### Computed net spin moment per atom and volume per atom for crystals that contain zinc

Calculations with PBE+U in VASP gave the net spin moment per atom and volume per atom of 7 crystals that contain zinc, which are collected in the table below. The mean atomic mass did not come from the calculations. It was obtained directly from the formula of each crystal.

```
crystal      structure  mean atomic mass (u)  net moment per atom (μB)  volume per atom (Å³)
GdY2Zn4Sn4        Immm                 97.40                     0.000                  23.0
Cs2Zn2Co4O7   P4_2/mnm                 49.62                     0.000                  14.5
MnZn4InO7     P6_3/mmc                 41.79                     0.306                  12.4
Zn7Co2NiO10       P3m1                 39.71                     0.100                  12.4
Zn5Ni3O8          P3m1                 39.44                     0.375                  12.3
MnZn2O4         P4_122                 35.67                     0.429                  10.8
Mn4ZnNi3O12        R-3                 32.66                     0.300                   9.7
```

The net spin moment per atom of Zn7Co2NiO10 was 0.100 μB and that of Zn5Ni3O8 was 0.375 μB, a clear difference, while their volume per atom was nearly equal at 12.4 Å³ and 12.3 Å³. On the whole, where the volume per atom was larger, the net spin moment per atom was smaller. Compared with Mn4ZnNi3O12, Zn5Ni3O8 had a larger volume per atom, 12.3 Å³ against 9.7 Å³, and yet a larger net spin moment per atom, 0.375 μB against 0.300 μB, contrary to the tendency. The 3 crystals that contain manganese had a mean net spin moment per atom of 0.345 μB, compared with 0.119 μB for the others.